### On the electron affinity and ionisation energy of sheets that contain sulfur

In this table you will find 9 sheets that contain sulfur. I computed their electron affinity and ionisation energy with LDA, running GPAW. Before these calculations, the structures had been relaxed with another method, namely PBE.

\begin{tabular}{lrr}
\hline
crystal & electron affinity (eV) & ionisation energy (eV) \\
\hline
SnSeS & 5.640 & 6.344 \\
Bi2Sb2Se5S & 5.395 & 5.889 \\
Hf4Se5S3 & 5.362 & 5.893 \\
ZrSnS4 & 6.629 & 6.723 \\
ZrHf2TeS5 & 5.332 & 5.411 \\
HfSnS4 & 6.611 & 6.748 \\
MnPtS4 & 5.947 & 6.372 \\
Re2WS6 & 4.573 & 4.922 \\
Sb4Se3S3 & 5.425 & 5.832 \\
\hline
\end{tabular}

Where the ionisation energy is higher, the electron affinity is mostly larger as well. Not every pair fits. For Hf4Se5S3 and Sb4Se3S3 the ionisation energy is 5.893 eV and 5.832 eV, the electron affinity 5.362 eV and 5.425 eV, so Hf4Se5S3 has the smaller electron affinity in spite of its higher ionisation energy.